## Worked example: density and volume per atom of crystals of space group P6_3/m

The density and volume per atom of 7 crystals of space group P6_3/m appear in the table that follows. They come from calculations with PBE, carried out in VASP. Unlike the other columns, the mean atomic mass needs no calculation beyond the formula itself.

| crystal | density (g/cm³) | mean atomic mass (u) | volume per atom (Å³) |
|---|---|---|---|
| AlN | 2.9 | 20.5 | 11.9 |
| MoH3 | 6.1 | 24.7 | 6.8 |
| CdS3 | 4.4 | 52.1 | 19.5 |
| InS3 | 4.1 | 52.8 | 21.3 |
| Be3Bi | 6.5 | 59.0 | 15.2 |
| SiSe3 | 3.5 | 66.2 | 31.6 |
| Ca3TlRh | 4.8 | 85.5 | 29.7 |

- Of all the crystals listed, SiSe3 has the largest volume per atom (31.6 Å³) and MoH3 the smallest (6.8 Å³).
- The volume per atom and the mean atomic mass broadly rise together: the crystals with a larger volume per atom are, for the most part, those with a higher mean atomic mass.
- Compare AlN with MoH3: AlN has the larger volume per atom, 11.9 Å³ as against 6.8 Å³, and yet its mean atomic mass (20.5 u) is lower than that of MoH3 (24.7 u).